The following table gathers calculated band gap, ionisation energy and electron affinity for 13 films with (0001) faces. The calculations were performed in GPAW 26.7.0 at the HSE06@PBE level. All structures had been relaxed beforehand at the PBEsol level.

| crystal | crystal structure | film | band gap (eV) | ionisation energy (eV) | electron affinity (eV) |
|---|---|---|---|---|---|
| SnO2(0001) | P3_121 | 8.3 Å | 3.4 | 8.78 | 5.38 |
| In2S3(0001) | R-3c | 11.7 Å | 1.7 | 7.40 | 5.70 |
| Se2C5O8(0001) | – | 8 Å, Se at the surface | 2.6 | 5.68 | 3.03 |
| Sr3AlN3(0001) | P6_3/m | 13.3 Å | 1.5 | 4.15 | 2.61 |
| SiO2(0001) | P3_121 | 12.7 Å | 5.7 | 9.74 | 4.05 |
| Y2O3(0001) | R-3c | 12.5 Å | 3.7 | 4.63 | 0.96 |
| Al2O3(0001) | P3_121 | 11.0 Å | 5.3 | 8.36 | 3.06 |
| CaMg2Bi2(0001) | P-3m1 | 7.6 Å | 1.3 | 4.17 | 2.86 |
| K3Sb(0001) | P6_3/mmc | 10.7 Å | 1.0 | 2.72 | 1.69 |
| GaInO3(0001) | R-3 | 14.1 Å | 3.3 | 7.47 | 4.17 |
| Lu2S3(0001) | R-3c | 9.0 Å | 3.5 | 7.80 | 4.28 |
| GeO2(0001) | P3_221 | 15.2 Å | 5.4 | 9.76 | 4.39 |
| MgSnO3(0001) | R-3 | 14.1 Å | 4.6 | 7.44 | 2.85 |

There is a general tendency for the ionisation energy to be higher in those crystals whose electron affinity is larger. Compare In2S3(0001) with SiO2(0001). With 5.70 eV against 4.05 eV, In2S3(0001) has a larger electron affinity, yet its ionisation energy of 7.40 eV is lower than the 9.74 eV of SiO2(0001).